### Computed work function, mean nearest-neighbour distance, density of states near the Fermi level and surface energy of selected films with (010) faces

This table gives the work function, mean nearest-neighbour distance, density of states near the Fermi level and surface energy of 8 films with (010) faces, as obtained from PBE calculations carried out in Quantum ESPRESSO.

\begin{tabular}{lrrrrrr}
\hline
crystal & crystal structure & film & work function (eV) & mean nearest-neighbour distance (Å) & DOS within 0.2 eV of the Fermi level (states/eV per atom) & surface energy (J/m²) \\
\hline
TiNbB2(010) & Amm2 & 6.6 Å & 3.90 & 2.036 & 0.8 & 3.5 \\
ZrTiW2C4(010) & C2/m & 4.7 Å & 4.05 & 2.109 & 0.5 & 3.0 \\
TiVWN3(010) & Amm2 & 4.3 Å & 4.08 & 2.018 & 0.7 & 2.8 \\
YCoC2(010) & Amm2 & 11.3 Å & 4.15 & 1.805 & 0.4 & 2.3 \\
Zr2HfAl3Ni3(010) & Amm2 & 17.8 Å & 3.72 & 2.563 & 0.6 & 2.1 \\
Ti2Al3Cu(010) & Cm & 7.7 Å & 4.02 & 2.625 & 1.0 & 1.8 \\
NiSi(010) & Pmmn & 11.4 Å & 4.89 & 2.329 & 0.4 & 1.6 \\
Cs2ZrAsP(010) & Immm & 5.3 Å & 2.90 & 2.927 & 1.0 & 0.2 \\
\hline
\end{tabular}

At the two ends of the range in surface energy are TiNbB2(010), with 3.5 J/m², and Cs2ZrAsP(010), with 0.2 J/m². In most cases, a larger mean nearest-neighbour distance goes together with a lower surface energy. A comparison of TiNbB2(010) with YCoC2(010) runs against this tendency: TiNbB2(010) has a larger mean nearest-neighbour distance (2.036 Å against 1.805 Å), and yet its surface energy, 3.5 J/m², is higher than the 2.3 J/m² of YCoC2(010). If the table is split into the 4 crystals that contain titanium and the others, the mean surface energy is 2.8 J/m² for the first group and 1.6 J/m² for the second.